Results for crystals that contain silicon: density and mean nearest-neighbour distance

Listed below are 10 crystals that contain silicon together with their density and mean nearest-neighbour distance, as obtained from calculations with WC in GPAW. No calculation is involved in the mean atomic mass, which is fixed by the chemical formula.

```
crystal,structure,density (g/cm³),mean atomic mass (u),mean nearest-neighbour distance (Å)
SiGeSn2,P3m1,5.078,84.53,2.5207
SiGe2Sn,P-4m2,4.901,73.01,2.5024
SiSe2,rutile,4.905,62.01,2.4183
Si2GeSn,Pmm2,4.291,61.88,2.4496
Si3Sn,P3m1,3.619,50.74,2.4173
ZrSiS,P4/nmm,5.042,50.46,2.5920
SiSnC2,P-4m2,5.503,42.70,1.9827
LiAgSi2B2,P-3m1,4.005,32.10,2.2377
SiS2,rutile,2.957,30.74,2.2386
Si3GeC2,P3m1,3.873,30.15,1.9789
```

As a rule, though not without exceptions, a higher mean atomic mass is accompanied by a larger mean nearest-neighbour distance. Against this tendency, SiSe2 has a higher mean atomic mass than ZrSiS (62.01 u and 50.46 u) but a smaller mean nearest-neighbour distance (2.4183 Å and 2.5920 Å). The comparison between SiSnC2 and SiS2 yields an additional exception, since SiSnC2 combines the higher mean atomic mass (42.70 u versus 30.74 u) with a mean nearest-neighbour distance that is smaller than that of SiS2 (1.9827 Å versus 2.2386 Å). Among the entries, ZrSiS has the largest mean nearest-neighbour distance, at 2.5920 Å, and Si3GeC2 has the smallest mean nearest-neighbour distance, at 1.9789 Å.